Crystals of space group P1 that contain sulfur: computed density, formation energy and mean nearest-neighbour distance

The density, formation energy and mean nearest-neighbour distance given below were computed for 8 crystals of space group P1 that contain sulfur at the r2SCAN+D3(BJ) level, with VASP used for all runs.

| crystal | density (g/cm³) | formation energy (eV/atom) | mean nearest-neighbour distance (Å) |
|---|---|---|---|
| Ge3SnSe4S4 | 4.0 | −0.380 | 2.29 |
| GeSnSe2S2 | 4.1 | −0.390 | 2.31 |
| Si2Sb2Te3S3 | 4.6 | −0.298 | 2.38 |
| SiSbTe2S | 4.9 | −0.242 | 2.42 |
| BiSbS4 | 5.3 | −0.373 | 2.38 |
| In4SeS3 | 5.4 | −0.716 | 2.57 |
| TaNbS4 | 5.7 | −1.268 | 2.45 |
| Hf4Te3SeS4 | 6.9 | −1.506 | 2.62 |

Where a crystal has a larger mean nearest-neighbour distance than another, its density is in most cases higher as well. An exception is found for SiSbTe2S and BiSbS4: SiSbTe2S has the larger mean nearest-neighbour distance of the two (2.42 Å against 2.38 Å), yet its density is lower (4.9 g/cm³ against 5.3 g/cm³). The smallest mean nearest-neighbour distance is obtained for Ge3SnSe4S4 (2.29 Å) and the largest mean nearest-neighbour distance for Hf4Te3SeS4 (2.62 Å).